The effective electron mass, minimum direct gap and effective hole mass of 15 crystals of four elements were calculated with LDA in GPAW 26.7.0, and the results are collected in the following table. All values refer to crystal structures that had been relaxed with rev-vdW-DF2 in an earlier step. Of the quantities in the table, the mean atomic mass alone is fixed by the formula and is not a calculated result.

```
crystal      structure  electron mass (mₑ)  minimum direct gap (eV)  mean atomic mass (u)  hole mass (mₑ)
GeSnBi4Te8        C2/m                0.12                    0.402                   146             0.1
Ge2Bi3SbTe8         Pm                0.12                    0.395                   137             0.1
YGeSb3Te7         P3m1                0.19                    0.406                   118             0.2
Ge3PbSe2S2        Imm2                0.63                    0.305                    81             0.2
Sn8Te2Se3S3         Pm                0.19                    0.441                    96             0.3
Ge8Te2Se5S          Pm                0.21                    0.592                    79             0.4
ZrSn2SeS5         P3m1                0.55                    0.997                    63             0.6
GaAsP2S6          P2_1                0.96                    0.861                    40             0.7
GeSnPI          Pmn2_1                0.26                    0.932                    87             0.7
NbReW2S8          Pmm2                0.65                    1.269                    75             0.7
MoSiN2Cl4         Amm2                1.22                    1.718                    37             1.1
SiSnS2F2        Pmn2_1                0.97                    1.672                    41             1.2
Ge2SbSe2I3        Cmcm                0.27                    0.817                   101             1.5
Zn2Ge3Sn3O8       P4mm                0.66                    1.127                    52             1.5
MgTi2GeO6           R3                2.41                    2.003                    29             7.9
```

A higher mean atomic mass is, for most entries, accompanied by a smaller effective electron mass. One exception concerns Ge2SbSe2I3 and Ge8Te2Se5S. The mean atomic mass is higher for Ge2SbSe2I3 (101 u) than for Ge8Te2Se5S (79 u), whereas the effective electron mass is larger for Ge2SbSe2I3 (0.27 mₑ) than for Ge8Te2Se5S (0.21 mₑ). Among the entries, 5 crystals contain tellurium. Their mean effective electron mass is 0.17 mₑ, against 0.86 mₑ for the rest of the table. Calculations such as these cannot establish that every crystal listed can be made. Some of them exist only on paper.